This table holds formation energy and lattice parameter a for 11 crystals of space group Pc that contain oxygen. The calculations used PBEsol as implemented in GPAW 26.7.0. The column with mean atomic mass needs no calculation. The formula fixes it.

```
crystal     mean atomic mass (u)  formation energy (eV/atom)  a (Å)
Pt2GeCO2                   84.47                     −0.4103  5.271
TaSbO4                     61.12                     −2.2007  5.244
LuTaO4                     69.99                     −3.2374  5.161
ZrSnO4                     45.66                     −2.6187  5.137
TaAsO4                     53.31                     −2.1256  5.064
ZnCdSiGeO6                 37.45                     −1.7524  5.034
ZrHfO4                     55.62                     −3.5407  5.032
HfWO4                      71.05                     −2.5804  5.013
ScTaO4                     48.32                     −3.2387  5.006
ZrTiO4                     33.85                     −3.3144  4.946
HfTiO4                     48.39                     −3.3170  4.942
```

Across the table, the lattice parameter a ranges from 4.942 Å for HfTiO4 to 5.271 Å for Pt2GeCO2. In most cases, the crystal with the larger lattice parameter a also has the higher formation energy. Not all crystals follow this. LuTaO4 has a larger lattice parameter a than ZnCdSiGeO6, 5.161 Å against 5.034 Å. Its formation energy, −3.2374 eV/atom, is still lower than the −1.7524 eV/atom of ZnCdSiGeO6. A further case is ZrHfO4 against ScTaO4. With 5.032 Å, ZrHfO4's lattice parameter a is larger than the 5.006 Å of ScTaO4. Even so, ZrHfO4's formation energy of −3.5407 eV/atom is lower than the −3.2387 eV/atom of ScTaO4. The mean lattice parameter a is 4.996 Å for the 3 crystals that contain hafnium and 5.108 Å for the rest. ZnCdSiGeO6 and ZrHfO4 have nearly the same lattice parameter a (5.034 Å and 5.032 Å). Their formation energy differs clearly: −1.7524 eV/atom against −3.5407 eV/atom.